# Calculated maximum zone-centre phonon frequency without LO shift, volume per atom, elastic constant C44 and elastic constant C12 of crystals that contain caesium

We report here the maximum zone-centre phonon frequency without LO shift, volume per atom, elastic constant C44 and elastic constant C12 of 8 crystals that contain caesium, each calculated with SevenNet-0+D3(BJ) in SevenNet.

```
crystal                    max. phonon at Γ, no LO shift (cm⁻¹)  volume per atom (Å³)  C44 (GPa)  C12 (GPa)
CsNaF2 (R-3m)                                             264.8                19.285       19.1       23.6
CsCdCO3F (P-6m2)                                         1422.8                15.912       13.5       46.9
Cs2CdTe2O6 (R-3m)                                         732.8                20.230       10.8       34.0
Cs2CdS2O6 (R-3m)                                          921.4                17.335        5.7       36.6
Cs4TaBiF12 (P-3m1)                                        652.5                22.492        4.7       10.9
CsBaI3 (cubic perovskite)                                 126.0                57.363        4.0       16.1
CsRbS (P4/nmm)                                            181.8                39.019        3.8       13.8
CsSrI3 (cubic perovskite)                                 131.8                51.596        1.8        4.6
```

Across the table, maximum zone-centre phonon frequency without LO shift and volume per atom broadly move in opposite directions. Exceptions do occur. Cs2CdTe2O6 has a higher maximum zone-centre phonon frequency without LO shift than CsNaF2 (732.8 cm⁻¹ against 264.8 cm⁻¹), yet its volume per atom is larger (20.230 Å³ against 19.285 Å³). The 3 crystals that contain cadmium have a mean maximum zone-centre phonon frequency without LO shift of 1025.7 cm⁻¹, compared with 271.4 cm⁻¹ for the rest.